**Films with (11-20) faces: calculated ionisation energy and surface energy**

The ionisation energy and surface energy given below for 9 films with (11-20) faces come from calculations with r2SCAN in the unnamed plane-wave code.

| crystal | crystal structure | film | ionisation energy (eV) | surface energy (J/m²) |
|---|---|---|---|---|
| Al2O3(11-20) | R-3c | 7.2 Å | 7.2 | 2.2 |
| Mg3ZnO4(11-20) | R-3m | 6.0 Å | 5.0 | 2.2 |
| La2MgMnO6(11-20) | R-3 | 8.2 Å | 6.0 | 1.3 |
| CaCuP(11-20) | P6_3/mmc | 6.0 Å | 4.2 | 1.3 |
| CuScO2(11-20) | R-3m | 6.4 Å | 4.3 | 1.1 |
| Mn2ZnO6(11-20) | P-31m | 9.6 Å | 7.0 | 1.0 |
| GaAlP2(11-20) | P3m1 | 5.8 Å | 6.0 | 0.9 |
| AlGaBAs3(11-20) | P3m1 | 9.6 Å | 5.2 | 0.6 |
| KClO3(11-20) | R3m | 11.4 Å | 6.7 | 0.2 |

We see no clear connection between the ionisation energy and the surface energy among these crystals.